# Elastic constant C13 and Poisson's ratio of crystals that contain bismuth

Calculations with PET-MAD-S 1.6+D3(BJ) in UPET 0.3.1 gave the elastic constant C13 and Poisson's ratio of the 10 crystals that contain bismuth listed here. The mean atomic mass was not a calculated result. It followed directly from the chemical formula.

```
crystal	structure	C13 (GPa)	Poisson's ratio	mean atomic mass (u)
BiSbI6	R3	6	0.242	136.52
NaBiF4	R-3m	32	0.294	51.33
CuBiSbCl	P3m1	21	0.305	107.43
Bi3Te2Se	P3m1	24	0.295	160.19
Al3GaBiAs3	R3m	31	0.265	73.05
Bi3SbSe6	R3m	23	0.263	122.25
GeBiTe3	P-31m	13	0.269	132.88
AgBiPCl	R3m	45	0.427	95.82
Li2BiSbO6	R3	87	0.223	44.06
CuBiPCl	P3m1	14	0.298	84.74
```

Crystals with a higher mean atomic mass tended to have a lower elastic constant C13. The tendency did not hold for Bi3Te2Se and CuBiPCl. With a higher mean atomic mass (160.19 u against 84.74 u), Bi3Te2Se nevertheless had the higher elastic constant C13 of the two (24 GPa against 14 GPa). The highest elastic constant C13 was calculated for Li2BiSbO6, at 87 GPa, and the lowest elastic constant C13 for BiSbI6, at 6 GPa.